This table holds the elastic constant C13 and Young's modulus for 15 crystals of space group P4/mmm that contain cobalt. None of it is measured: the numbers were computed with PET-OMat-S, using UPET 0.3.1.

| crystal | C13 (GPa) | Young's modulus (GPa) |
|---|---|---|
| TaCo6W | 176.3 | 326.4 |
| Nb3Co12W | 161.6 | 295.2 |
| Cr2CoPd | 131.1 | 278.6 |
| Al2CoRu | 133.9 | 257.6 |
| Co2Ni9Pt | 161.1 | 238.4 |
| FeCoNi6 | 136.3 | 237.6 |
| Mn5Co4Pt | 176.4 | 214.0 |
| Mn5Co4Pd | 169.8 | 207.4 |
| Mn4Co3Pd | 177.8 | 200.3 |
| Fe3Co2Pt | 162.3 | 198.5 |
| Mn2Fe4CoPt | 164.7 | 165.8 |
| Al4CoNiRh2 | 151.4 | 156.8 |
| CoNiB2 | 263.8 | 147.6 |
| Ti3Co | 95.8 | 135.5 |
| YCoPb5 | 37.3 | 22.2 |

The highest Young's modulus belongs to TaCo6W, with 326.4 GPa, and the lowest Young's modulus to YCoPb5, with 22.2 GPa. As far as this table goes, the elastic constant C13 and the Young's modulus are not related in any obvious way. The elastic constant C13 barely differs between Nb3Co12W (161.6 GPa) and Mn2Fe4CoPt (164.7 GPa). The Young's modulus does: 295.2 GPa against 165.8 GPa.